We calculated the Poisson's ratio, linear thermal expansion coefficient at 300 K and volume per atom of 9 crystals that contain tellurium with PBEsol, using VASP 6.6.1, and list them in the table.

| crystal | structure | Poisson's ratio | linear thermal expansion at 300 K (×10⁻⁶/K) | volume per atom (Å³) |
|---|---|---|---|---|
| InBiTe2 | R-3m | 0.25 | 18.10 | 32.178 |
| ZrTe | WC type | 0.25 | 8.28 | 23.331 |
| Be3HgTe4 | P-43m | 0.28 | 7.90 | 24.978 |
| Pd2PtTe6 | R-3 | 0.29 | 10.98 | 24.037 |
| Ba2ZnTeO6 | Fm-3m | 0.30 | 12.82 | 13.495 |
| ZnHgTeSe | Pmm2 | 0.34 | 6.54 | 28.288 |
| MgCdTe2 | Cm | 0.36 | 2.99 | 33.828 |
| MgTe | R3m | 0.36 | 4.12 | 33.408 |
| Pt4TeS3 | I-42m | 0.41 | 2.55 | 20.153 |

The Poisson's ratio and the linear thermal expansion coefficient at 300 K largely run against each other: a higher Poisson's ratio usually comes with a smaller linear thermal expansion coefficient at 300 K. One exception is Ba2ZnTeO6, which has a higher Poisson's ratio than ZrTe (0.30 against 0.25) but a larger linear thermal expansion coefficient at 300 K (12.82 ×10⁻⁶/K against 8.28 ×10⁻⁶/K). The linear thermal expansion coefficient at 300 K ranges from 2.55 ×10⁻⁶/K for Pt4TeS3 up to 18.10 ×10⁻⁶/K for InBiTe2.